We calculated the band gap and density of 9 crystals that contain lithium using r2SCAN as implemented in VASP 6.6.1. The table below collects the values.

```
crystal    structure  band gap (eV)  density (g/cm³)
LiAgPdH2        Cmcm          0.000              6.9
Li3Ag3Sn2        R3m          0.000              6.8
LiAg       CsCl type          0.000              6.1
Li2InCd      Heusler          0.000              5.5
LiV2O4        spinel          0.000              4.1
LiAlTe2        I-42d          2.770              4.0
Na2LiF6         P321          0.000              2.8
Na3LiO2        Pn-3m          3.160              2.4
K5LiSe3        P-62m          1.837              2.3
```

No crystal in the table exceeded the density of LiAgPdH2, which came to 6.9 g/cm³, and none fell below the 2.3 g/cm³ of K5LiSe3. Where the band gap was larger, the density was usually lower. Not every pair followed this tendency. LiAlTe2 had the larger band gap (2.770 eV against 0.000 eV for Na2LiF6), yet its density was higher: 4.0 g/cm³ against 2.8 g/cm³. The 3 crystals that contain silver had a mean density of 6.6 g/cm³, the rest one of 3.5 g/cm³.